# Crystals of space group R3, calculated band gaps

Set: 11 crystals of space group R3. Quantities: band gaps. Source: HSE06 calculations in VASP. Before these calculations, the geometries were relaxed with PBE. The mean atomic mass was not computed in these runs. It is set by the composition.

\begin{tabular}{lrr}
\hline
crystal & mean atomic mass (u) & band gap (eV) \\
\hline
Li2NbSbO6 & 32.5 & 4.084 \\
Ga6SbAs4P & 72.6 & 0.983 \\
MnSnTe3 & 111.3 & 0.000 \\
BaSc2SnO6 & 44.2 & 4.382 \\
In6SbAs4P & 95.1 & 0.304 \\
AlFeBi2O6 & 59.7 & 3.136 \\
Al6SbAs4P & 51.2 & 2.229 \\
Sc2AlGaSe6 & 66.0 & 1.780 \\
ScAl2GaO6 & 26.5 & 5.957 \\
NaLiTaNbO6 & 40.0 & 4.636 \\
CaSc2ZrO6 & 31.7 & 6.078 \\
\hline
\end{tabular}

- Top of the range in band gap: CaSc2ZrO6, 6.078 eV. Bottom: MnSnTe3, 0.000 eV.
- A higher mean atomic mass usually goes with a smaller band gap in this table.
- BaSc2SnO6 goes against this. Its mean atomic mass is higher than that of Li2NbSbO6 (44.2 u against 32.5 u). Yet its band gap is larger (4.382 eV against 4.084 eV).
- One element changes down a group: Al6SbAs4P 2.229 eV, Ga6SbAs4P 0.983 eV, In6SbAs4P 0.304 eV. The band gap falls at each step.
- Mean band gap: 4.712 eV for the 6 crystals that contain oxygen, 1.059 eV for the others.

Some of these crystals exist only on paper. Whether all of them can be made is not shown by calculations like these.